I calculated the mean nearest-neighbour distance, maximum atomic spin moment and degree of spin polarisation near the Fermi level of 17 crystals that contain palladium with PBEsol, running VASP, and set out the values in the table below.

```
crystal,structure,mean nearest-neighbour distance (Å),max. spin moment of an atom (μB),degree of spin polarisation (%)
GdPd,Cmcm,2.894,6.839,11.82
MnPd3,Cu3Au type,2.724,3.823,5.29
MnCoPd3Pt3,P-4m2,2.700,3.763,31.64
FePd2Pt,Pmmm,2.664,3.107,31.22
MnPd,R-3m,2.658,3.650,45.99
CoPd3,P6_3/mmc,2.650,2.071,73.82
Mn2FePd3,Cmmm,2.643,3.673,63.97
FePd,R-3m,2.641,2.864,67.31
FeNiPdPt,P2/m,2.606,3.026,62.76
MnCuPd2,Heusler,2.605,3.828,8.58
Fe3PdIr3,R3,2.570,2.421,0.38
Fe2CuPd,P3m1,2.560,2.686,61.20
CoPd,Pmma,2.560,1.898,76.06
InNi3Pd3Sn,Pmm2,2.497,0.677,43.84
Fe6CoNi2Pd,P4mm,2.461,2.758,45.85
Co5Ni4Pd,P3m1,2.433,1.751,68.28
Co3Pd2PtSi3,Amm2,2.326,0.461,36.75
```

A larger maximum atomic spin moment goes, in most cases, with a larger mean nearest-neighbour distance. Consider MnCuPd2 and FePd2Pt. The maximum atomic spin moment is 3.828 μB for MnCuPd2 and 3.107 μB for FePd2Pt, so MnCuPd2 has the larger maximum atomic spin moment. Its mean nearest-neighbour distance, however, is smaller: 2.605 Å, as against 2.664 Å. The maximum atomic spin moment ranges from 0.461 μB for Co3Pd2PtSi3 to 6.839 μB for GdPd.